**Density, maximum zone-centre phonon frequency without LO shift and volume per atom of crystals that contain germanium**

Calculated values of the density, maximum zone-centre phonon frequency without LO shift and volume per atom are reported for 18 crystals that contain germanium. The unnamed code was used throughout, with r2SCAN as the method.

| crystal | structure | density (g/cm³) | max. phonon at Γ, no LO shift (cm⁻¹) | volume per atom (Å³) |
|---|---|---|---|---|
| GeO2 | P2_1/c | 4.1 | 1049 | 14.07 |
| GeO2 | P3_221 | 4.3 | 944 | 13.59 |
| SiGeO4 | Pmmm | 5.3 | 929 | 8.55 |
| Ge3C | P2/m | 5.4 | 867 | 17.55 |
| GeSn3O8 | Pmmm | 6.7 | 824 | 11.42 |
| Li2GeO3 | Cmc2_1 | 3.5 | 810 | 10.56 |
| Ba2SiGeO6 | Fm-3m | 6.8 | 681 | 11.43 |
| Ge4C | I-4m2 | 5.6 | 564 | 17.94 |
| Si3Ge | R3m | 3.1 | 500 | 20.73 |
| GeSn2C | P-4m2 | 6.1 | 479 | 21.87 |
| Si2GeSn | Pm | 4.2 | 459 | 24.18 |
| Si2Ge3Pb | I-4m2 | 5.5 | 379 | 24.33 |
| Ti3NbGe2 | I4mm | 6.5 | 362 | 16.25 |
| HfTi3Ge2 | I4mm | 7.6 | 333 | 16.95 |
| OsGe | P2_13 | 14.8 | 312 | 14.74 |
| Ge7Pb | Pmm2 | 6.0 | 281 | 24.88 |
| HfGeSe4 | I4_1/a | 6.9 | 253 | 22.83 |
| CsGeBr3 | Pnma | 4.3 | 211 | 34.70 |

On the whole, crystals with a higher maximum zone-centre phonon frequency without LO shift are found to have a smaller volume per atom. This tendency does not hold for Si3Ge and OsGe. Although Si3Ge has the higher maximum zone-centre phonon frequency without LO shift of the two (500 cm⁻¹ against 312 cm⁻¹), its volume per atom, 20.73 Å³, is larger than that of OsGe, 14.74 Å³. A mean maximum zone-centre phonon frequency without LO shift of 873 cm⁻¹ is obtained for the 6 crystals that contain oxygen, and one of 417 cm⁻¹ for the remaining crystals. The lowest maximum zone-centre phonon frequency without LO shift is obtained for CsGeBr3, with 211 cm⁻¹, and the highest for GeO2 (P2_1/c), with 1049 cm⁻¹.